Each row of the table below is one of 10 point defects in crystals that contain arsenic. The columns give the defect formation energy, outward shift of the neighbours and maximum shift of a host atom, which we calculated with SevenNet-l3i5 in SevenNet.

<table>
<tr><th>crystal</th><th>crystal structure</th><th>defect</th><th>defect formation energy (eV)</th><th>mean outward shift of neighbours (Å)</th><th>max. shift of a host atom (Å)</th></tr>
<tr><td>Ga3B4As7</td><td>R3m</td><td>Ga-on-B antisite (site 3 of 4), cell of 42 atoms</td><td>−0.48</td><td>0.274</td><td>0.31</td></tr>
<tr><td>Ga4AsPN2</td><td>P3m1</td><td>Ga-on-P antisite, cell of 32 atoms</td><td>1.61</td><td>0.065</td><td>0.09</td></tr>
<tr><td>Ga5As4P</td><td>R3m</td><td>P-on-Ga antisite (site 5 of 5), cell of 30 atoms</td><td>1.68</td><td>0.034</td><td>0.05</td></tr>
<tr><td>SrCd2As2</td><td>P-3m1</td><td>Cd vacancy, +1.2% biaxial strain in the (0001) plane, cell of 29 atoms</td><td>1.30</td><td>0.027</td><td>0.18</td></tr>
<tr><td>AlGa4As5</td><td>R3m</td><td>Al-on-Ga antisite (site 3 of 4), cell of 40 atoms</td><td>−0.32</td><td>−0.008</td><td>0.01</td></tr>
<tr><td>TaNb5As6</td><td>P-6m2</td><td>As vacancy (site 3 of 3), cell of 35 atoms</td><td>3.30</td><td>−0.021</td><td>0.06</td></tr>
<tr><td>Mn2Cu2SbAs</td><td>P4mm</td><td>Cu vacancy, cell of 23 atoms</td><td>0.03</td><td>−0.068</td><td>0.34</td></tr>
<tr><td>AlGaInAs3</td><td>P3m1</td><td>As-on-In antisite, cell of 24 atoms</td><td>0.86</td><td>−0.081</td><td>0.10</td></tr>
<tr><td>Al3Ga2As5</td><td>R3m</td><td>Ga vacancy (site 1 of 2), cell of 29 atoms</td><td>2.28</td><td>−0.249</td><td>0.26</td></tr>
<tr><td>Al3As2P</td><td>I-4m2</td><td>P vacancy, cell of 29 atoms</td><td>3.85</td><td>−0.285</td><td>0.29</td></tr>
</table>

We looked for a trend between the maximum shift of a host atom and the outward shift of the neighbours and did not find one in this table. Looking down the maximum shift of a host atom column, we found the largest value for the Cu vacancy in Mn2Cu2SbAs (0.34 Å) and the smallest for the Al-on-Ga antisite in AlGa4As5 (0.01 Å).